**On the band gaps of crystals that contain zinc**

The table lists the band gaps of 20 crystals that contain zinc, calculated with GLLB-SC in GPAW. Before these calculations, the structures were relaxed with r2SCAN. The mean atomic mass is not a result of the calculations but follows directly from the formula.

| crystal | structure | mean atomic mass (u) | band gap (eV) |
|---|---|---|---|
| ZnF2 | P6_222 | 34.5 | 8.30 |
| ZnCdSn2O6 | R3 | 51.1 | 3.15 |
| ZnS | P4_2/mnm | 48.7 | 3.88 |
| ZnSnN2 | R-3m | 53.0 | 1.38 |
| MgZn5Se6 | Pmm2 | 68.8 | 2.59 |
| Zn6P3I2Br | P31m | 68.2 | 1.37 |
| Zn2SiGeN4 | P2_1 | 35.9 | 4.24 |
| Mg3ZnSe4 | Cm | 56.8 | 3.75 |
| Zn4TeSe2S | Pm | 72.4 | 1.43 |
| MgZn2HgS4 | Pm | 60.5 | 2.42 |
| Zn2Si2SbAs3 | C2 | 66.7 | 1.27 |
| ZnCd2TeSe2 | P3m1 | 96.0 | 1.23 |
| MgZn3S4 | P3m1 | 43.6 | 3.90 |
| MgZn2CdTe2Se2 | Cmm2 | 85.1 | 1.85 |
| Zn5SeS4 | Cm | 53.4 | 3.21 |
| ZnCd3TeSe2S | Pm | 90.0 | 1.06 |
| ZnCd4Te5 | Imm2 | 115.3 | 1.37 |
| Zn5HgSe2S4 | P3m1 | 67.8 | 1.86 |
| Mg2ZnCdSe2S2 | Cm | 56.1 | 1.56 |
| ZnPbS2 | P3m1 | 84.2 | 1.92 |

With 8.30 eV, ZnF2 has the largest band gap of all, while the band gap of ZnCd3TeSe2S, 1.06 eV, is the smallest in the table. The mean atomic mass and the band gap mostly move in opposite directions: crystals with a higher mean atomic mass usually show a smaller band gap.

Compare MgZn5Se6 and ZnSnN2: the first has the higher mean atomic mass, 68.8 u against 53.0 u, but its band gap is larger, 2.59 eV against 1.38 eV. Taking the 5 crystals that contain tellurium as a group, their mean band gap is 1.39 eV, against 2.99 eV for all others.